## Computed ionisation energy and electron affinity for sheets that contain hafnium

We consider 6 sheets that contain hafnium. Their ionisation energy and electron affinity were calculated at the LDA level with SIESTA and are listed in the table. The geometries were taken from a preceding relaxation with PBE+D3(BJ).

```
crystal             form  ionisation energy (eV)  electron affinity (eV)
Hf4TiS10        2 layers                     6.4                    5.86
ZrHfSeS5    single layer                     5.8                    5.07
ZrHfSe4     single layer                     5.7                    5.38
HfS2            5 layers                     6.3                    5.47
Zr2HfSnSe8  single layer                     5.9                    5.84
ZrHf2Se6        2 layers                     5.8                    5.46
```

The values of the ionisation energy span a range between ZrHfSe4, at 5.7 eV, and Hf4TiS10, at 6.4 eV. Crystals with a higher ionisation energy tend to have a larger electron affinity as well, although the trend is not strict. ZrHfSeS5 runs against this trend. Its ionisation energy is higher than that of ZrHfSe4 (5.8 eV against 5.7 eV), yet its electron affinity is smaller (5.07 eV against 5.38 eV). Taking only the 3 crystals that contain sulfur, the mean ionisation energy comes to 6.2 eV. Over all other entries it is 5.8 eV.